# Formation energy and lattice parameter a of crystals of space group P3m1 that contain carbon

Using revPBE in GPAW, we calculated the formation energy and lattice parameter a of 10 crystals of space group P3m1 that contain carbon, and the results are listed below.

```json
[
  {"crystal": "TaSi2Ge2C", "formation energy (eV/atom)": 0.2797, "a (Å)": 3.7930},
  {"crystal": "TiTa2VC2", "formation energy (eV/atom)": -0.5631, "a (Å)": 3.0694},
  {"crystal": "VGaC2", "formation energy (eV/atom)": 0.4560, "a (Å)": 3.3261},
  {"crystal": "TiTaC", "formation energy (eV/atom)": -0.6285, "a (Å)": 3.0967},
  {"crystal": "TiMoC", "formation energy (eV/atom)": -0.4912, "a (Å)": 3.0251},
  {"crystal": "HfMoC", "formation energy (eV/atom)": -0.4517, "a (Å)": 3.1517},
  {"crystal": "Si2Ge2SnC", "formation energy (eV/atom)": 0.2736, "a (Å)": 3.8615},
  {"crystal": "Ta2VMoC2", "formation energy (eV/atom)": -0.4801, "a (Å)": 3.0778},
  {"crystal": "TiNbC", "formation energy (eV/atom)": -0.5937, "a (Å)": 3.0976},
  {"crystal": "HfWC", "formation energy (eV/atom)": -0.4346, "a (Å)": 3.1369}
]
```

On the whole, formation energy and lattice parameter a go together here: where the formation energy is higher, the lattice parameter a is usually larger too. Exceptions exist. Take TiMoC: its formation energy, -0.4912 eV/atom, is higher than that of TiTaC, -0.6285 eV/atom. Yet its lattice parameter a, 3.0251 Å, is smaller than that of TiTaC, 3.0967 Å. A mean lattice parameter a of 3.0722 Å applies to the 4 crystals that contain titanium, against 3.3912 Å for all other entries. Of all entries, Si2Ge2SnC has the largest lattice parameter a at 3.8615 Å, and TiMoC has the smallest lattice parameter a at 3.0251 Å. Keep in mind that a calculation like this cannot show whether each crystal can be made. Some are known only on paper.